# Table of bulk modulus and longitudinal speed of sound for crystals that contain tantalum

We ran MACE-MPA-0 calculations in MACE 0.3.16 for 7 crystals that contain tantalum and report their bulk modulus and longitudinal speed of sound in the following table. Keep in mind that the mean atomic mass comes from the formula alone, not from the calculations.

```
crystal,bulk modulus (GPa),mean atomic mass (u),longitudinal speed of sound (km/s)
Na2TaNbO6 (P4mm),134.16,41.58,6.4
NaLiTa2O6 (Cmmm),144.21,48.78,6.5
TaCrC2 (R-3m),279.43,64.24,6.6
TaNb2C3 (Immm),351.40,67.13,7.9
ZrTaNbN3 (Cm),310.19,67.85,7.2
ZrHf6TaN8 (Fmm2),271.92,90.95,6.0
Ta3Nb (Fm-3m),185.58,158.94,3.9
```

As a rule, the longitudinal speed of sound tends to be higher where the bulk modulus is higher. An example that does not fit is ZrHf6TaN8, whose bulk modulus (271.92 GPa) is higher than that of NaLiTa2O6 (144.21 GPa), although its longitudinal speed of sound (6.0 km/s) is lower than that of NaLiTa2O6 (6.5 km/s). The longitudinal speed of sound ranges from 3.9 km/s for Ta3Nb to 7.9 km/s for TaNb2C3.